Calculated formation energy and band gap are tabulated for 13 crystals that contain zinc. Calculations were done with PBEsol in VASP 6.6.1. The mean atomic mass column is fixed by composition and is not a result of the calculations. Band gaps from PBEsol are usually underestimated relative to measurement.

| crystal | structure | formation energy (eV/atom) | band gap (eV) | mean atomic mass (u) |
|---|---|---|---|---|
| Mg3ZnO4 | P-43m | -2.38 | 2.7 | 25 |
| MgZn2O3 | P-3m1 | -1.86 | 1.8 | 34 |
| ZnCdFe4O8 | F-43m | -1.18 | 0.0 | 38 |
| TiZnCu2S4 | I-42m | -0.76 | 0.6 | 46 |
| ZnGa2S4 | Ama2 | -0.74 | 1.6 | 48 |
| Zn10TeSe3S6 | P1 | -0.71 | 1.6 | 61 |
| MgZn2Se3 | Immm | -0.67 | 0.0 | 65 |
| ZnIn2S4 | spinel | -0.65 | 1.3 | 60 |
| CaZn2 | P6/mmm | -0.25 | 0.0 | 57 |
| Zn2Hg3Te4Se | Imm2 | -0.25 | 0.0 | 132 |
| Zn3WN4 | Pmc2_1 | -0.19 | 0.7 | 55 |
| ZnAg2SnTe4 | I-42m | -0.15 | 0.0 | 114 |
| SrZn2Ag | P4/mmm | -0.06 | 0.0 | 82 |

A tendency is seen: as the formation energy rises, the mean atomic mass mostly rises with it. The trend is not followed by Zn3WN4 and MgZn2Se3. The formation energy of Zn3WN4 is higher (-0.19 eV/atom, against -0.67 eV/atom for MgZn2Se3), while the mean atomic mass of Zn3WN4, at 55 u, is lower than the 65 u of MgZn2Se3.

Another exception is given by CaZn2 and Zn10TeSe3S6. The formation energy of CaZn2 is higher, at -0.25 eV/atom against -0.71 eV/atom, but its mean atomic mass of 57 u is lower than that of Zn10TeSe3S6, which is 61 u. A mean formation energy of -1.81 eV/atom is found for the 3 crystals that contain oxygen, against -0.44 eV/atom for the rest.